How crystals of three elements compare in density and volume per atom

Calculations with PBEsol+D4 in the unnamed code supply the density and volume per atom of 10 crystals of three elements, which the following table sets side by side. Unlike the other columns, the mean atomic mass needs no calculation beyond the formula itself.

```
crystal,mean atomic mass (u),density (g/cm³),volume per atom (Å³)
InAlN2 (P-4m2),42.45,5.6,12.6
Ga2InAs3 (P3m1),79.84,5.5,24.0
Zn3In2O6 (P3m1),47.43,6.3,12.6
TlAuTe2 (I-4m2),164.14,9.9,27.6
Au2SbCl (R3m),137.79,9.5,24.2
LaAlO3 (cubic perovskite),42.78,6.7,10.6
Au2AsCl (R3m),126.08,9.6,21.9
Zn3In2S6 (P3m1),56.19,4.5,20.7
Zn3In2Te6 (P3m1),108.31,6.1,29.7
Au2PCl (R3m),115.09,9.1,21.0
```

The largest volume per atom belongs to Zn3In2Te6 (29.7 Å³) and the smallest to LaAlO3 (10.6 Å³). Crystals with a larger volume per atom mostly have a higher mean atomic mass as well.

With a volume per atom of 24.0 Å³, Ga2InAs3 outranks Au2PCl at 21.0 Å³. Its mean atomic mass, however, comes out lower: 79.84 u for Ga2InAs3 against 115.09 u for Au2PCl. Swapping one element for its heavier neighbour in the same group raises the volume per atom each time: Au2PCl 21.0 Å³, Au2AsCl 21.9 Å³, Au2SbCl 24.2 Å³. Similar volumes per atom do not guarantee similar mean atomic masses. Ga2InAs3 has 24.0 Å³ and 79.84 u, while Au2SbCl has 24.2 Å³ and 137.79 u.